# The effective hole mass and band gap of crystals that contain lithium

For 6 crystals that contain lithium, the table shows the effective hole mass and band gap. These were obtained from PBE+D3 calculations in GPAW. The crystal structures had been relaxed with PBE before these calculations. The mean atomic mass depends only on the formula, not on the calculations.

```
crystal     structure  mean atomic mass (u)  hole mass (mₑ)  band gap (eV)
LiBiSe2          P4mm                  93.5            0.17           0.30
Li3Bi        P6_3/mmc                  57.4            0.24           0.42
LiPSe2             Cc                  49.0            0.57           0.87
LiAsSe2            Cc                  60.0            0.67           0.69
Li2CuTeS3I         Cm                  53.5            0.78           1.09
Na2LiS3          Amm2                  24.8            0.93           0.60
```

The effective hole mass is largest for Na2LiS3, with 0.93 mₑ. It is smallest for LiBiSe2, with 0.17 mₑ. Most crystals with a higher mean atomic mass have a smaller effective hole mass. The rule is not strict. LiAsSe2 does not fit the pattern when set beside Li3Bi. Its mean atomic mass is higher (60.0 u against 57.4 u). Its effective hole mass is larger (0.67 mₑ against 0.24 mₑ). With PBE+D3, band gaps usually come out smaller than in measurement.